Overview of crystals that contain antimony with calculated formation energy and Poisson's ratio

Below are 12 crystals that contain antimony, each with its formation energy and Poisson's ratio as calculated with MACE-MPA-0 in MACE.

<table>
<tr><th>crystal</th><th>structure</th><th>formation energy (eV/atom)</th><th>Poisson's ratio</th></tr>
<tr><td>In3SbN2</td><td>Imm2</td><td>0.14</td><td>0.3659</td></tr>
<tr><td>In3Cu3Sb2</td><td>Pmm2</td><td>0.09</td><td>0.3834</td></tr>
<tr><td>BiSb6As</td><td>R3m</td><td>0.01</td><td>0.3318</td></tr>
<tr><td>AlIn2TlSb4</td><td>P-4m2</td><td>-0.06</td><td>0.3243</td></tr>
<tr><td>Al2Ga2Sb3As</td><td>Pm</td><td>-0.21</td><td>0.2844</td></tr>
<tr><td>AlIn3SbAs2P</td><td>Pm</td><td>-0.25</td><td>0.3164</td></tr>
<tr><td>Ga5SbAs4</td><td>Cm</td><td>-0.30</td><td>0.2795</td></tr>
<tr><td>Al4Sb2AsP</td><td>Cm</td><td>-0.32</td><td>0.3050</td></tr>
<tr><td>Y2Pt2SbAs</td><td>R3m</td><td>-1.14</td><td>0.3587</td></tr>
<tr><td>PbSb2O6</td><td>P-31m</td><td>-1.61</td><td>0.2887</td></tr>
<tr><td>Mg2BiSb3O12</td><td>Cmm2</td><td>-1.80</td><td>0.2704</td></tr>
<tr><td>Na2NbSbO6</td><td>R3</td><td>-2.15</td><td>0.2872</td></tr>
</table>

Where the formation energy is higher, the Poisson's ratio is mostly higher too. The tendency does not hold between Al2Ga2Sb3As and Y2Pt2SbAs: the formation energy is -0.21 eV/atom for Al2Ga2Sb3As and -1.14 eV/atom for Y2Pt2SbAs, but the Poisson's ratio is 0.2844 for Al2Ga2Sb3As and 0.3587 for Y2Pt2SbAs, so Al2Ga2Sb3As has the lower Poisson's ratio. The 4 crystals that contain indium have a mean Poisson's ratio of 0.3475, the others a mean of 0.3007.